The following table collects elastic constant C33, elastic constant C11 and Young's modulus for 12 crystals that contain palladium. These are calculated values, obtained with SevenNet-l3i5 using SevenNet 0.13.0.

| crystal | structure | C33 (GPa) | C11 (GPa) | Young's modulus (GPa) |
|---|---|---|---|---|
| Co3Ni2Pd | P-3m1 | 433.8 | 386 | 214 |
| Co2PdPt | P4mm | 261.3 | 320 | 200 |
| Co5Pd | P4/mmm | 223.8 | 276 | 177 |
| HfPd4Ge | P-6m2 | 211.7 | 181 | 37 |
| Ni2Pd2SiGe | P-6 | 205.7 | 222 | 112 |
| PdPtSi | P-62m | 199.2 | 235 | 80 |
| Zr3CuPd3Si2 | P-62m | 195.9 | 193 | 118 |
| PdPtGe | P-62m | 165.1 | 199 | 62 |
| Co2NiPdSn4 | P-3m1 | 158.0 | 134 | 64 |
| Zr3Al3PdIr2 | P-62m | 144.3 | 219 | 74 |
| LuPd4P2 | P4_2/mnm | 141.0 | 165 | 66 |
| LiPd | WC type | 115.9 | 137 | 72 |

There is a tendency in the table for the elastic constant C33 to be higher where the elastic constant C11 is higher. The tendency is not without exceptions. Compare Zr3Al3PdIr2 with HfPd4Ge: the elastic constant C11 of Zr3Al3PdIr2, 219 GPa, is higher than the 181 GPa of HfPd4Ge, and yet the elastic constant C33 of Zr3Al3PdIr2, 144.3 GPa, is lower than that of HfPd4Ge, 211.7 GPa.